Minimum direct gap, ionisation energy and electron affinity of films that contain cadmium

The table below holds minimum direct gap, ionisation energy and electron affinity for 9 films that contain cadmium. All values were calculated with MS2 using VASP. Relaxation was done separately, with PBE.

| crystal | crystal structure | film | minimum direct gap (eV) | ionisation energy (eV) | electron affinity (eV) |
|---|---|---|---|---|---|
| Cd5Se2S3(11-20) | R3m | 6.4 Å | 1.899 | 5.96 | 4.057 |
| Cd3Se2S(110) | – | 13 Å, S at the surface | 1.374 | 5.92 | 4.549 |
| CdSe(110) | – | 13 Å, Se at the surface | 1.392 | 5.90 | 4.503 |
| Cd2TeSe(11-20) | P3m1 | 6.8 Å | 1.915 | 5.76 | 3.849 |
| CdSbS2Cl(001) | Pnma | 12.8 Å | 1.075 | 5.62 | 4.558 |
| MgZnCd2Te4(010) | Cm | 11.5 Å | 1.854 | 5.55 | 3.693 |
| CdTe(110) | zinc blende | 11.7 Å | 1.488 | 5.42 | 3.937 |
| Cd3TeSe2(110) | – | 13 Å, Te at the surface | 1.101 | 5.41 | 4.305 |
| CaCd2As2(11-20) | P-3m1 | 6.7 Å | 0.359 | 4.49 | 4.132 |

The largest minimum direct gap belongs to Cd2TeSe(11-20) (1.915 eV) and the smallest to CaCd2As2(11-20) (0.359 eV). Crystals with a larger electron affinity mostly have a smaller minimum direct gap. Cd3Se2S(110) vs CaCd2As2(11-20): the electron affinity of Cd3Se2S(110) is larger (4.549 eV vs 4.132 eV), its minimum direct gap larger (1.374 eV vs 0.359 eV). Contrary to the trend.